Calculated values of the maximum zone-centre phonon frequency without LO shift, minimum optical phonon frequency, density and volume per atom are reported for 6 crystals of two elements. VASP was used throughout, with TPSS as the method.

```json
[
  {"crystal": "TiO2 (P4_2/mnm)", "max. phonon at Γ, no LO shift (cm⁻¹)": 794, "min. optical phonon at Γ (cm⁻¹)": 126.1, "density (g/cm³)": 4.166, "volume per atom (Å³)": 10.611},
  {"crystal": "LaBi3 (Cu3Au type)", "max. phonon at Γ, no LO shift (cm⁻¹)": 102, "min. optical phonon at Γ (cm⁻¹)": 73.5, "density (g/cm³)": 10.224, "volume per atom (Å³)": 31.096},
  {"crystal": "Hg2Sn (antifluorite)", "max. phonon at Γ, no LO shift (cm⁻¹)": 84, "min. optical phonon at Γ (cm⁻¹)": 58.5, "density (g/cm³)": 10.109, "volume per atom (Å³)": 28.467},
  {"crystal": "Al2Ru (I4/mmm)", "max. phonon at Γ, no LO shift (cm⁻¹)": 445, "min. optical phonon at Γ (cm⁻¹)": 257.3, "density (g/cm³)": 6.205, "volume per atom (Å³)": 13.829},
  {"crystal": "Mg2Si (antifluorite)", "max. phonon at Γ, no LO shift (cm⁻¹)": 275, "min. optical phonon at Γ (cm⁻¹)": 257.0, "density (g/cm³)": 1.984, "volume per atom (Å³)": 21.394},
  {"crystal": "Mg2Ge (antifluorite)", "max. phonon at Γ, no LO shift (cm⁻¹)": 254, "min. optical phonon at Γ (cm⁻¹)": 208.5, "density (g/cm³)": 3.096, "volume per atom (Å³)": 21.677}
]
```

Crystals with a larger volume per atom tend to have a lower maximum zone-centre phonon frequency without LO shift. Contrary to this tendency, LaBi3 has a larger volume per atom than Hg2Sn (31.096 Å³ against 28.467 Å³), while its maximum zone-centre phonon frequency without LO shift is higher (102 cm⁻¹ against 84 cm⁻¹). Of all entries, LaBi3 shows the largest volume per atom (31.096 Å³) and TiO2 the smallest (10.611 Å³).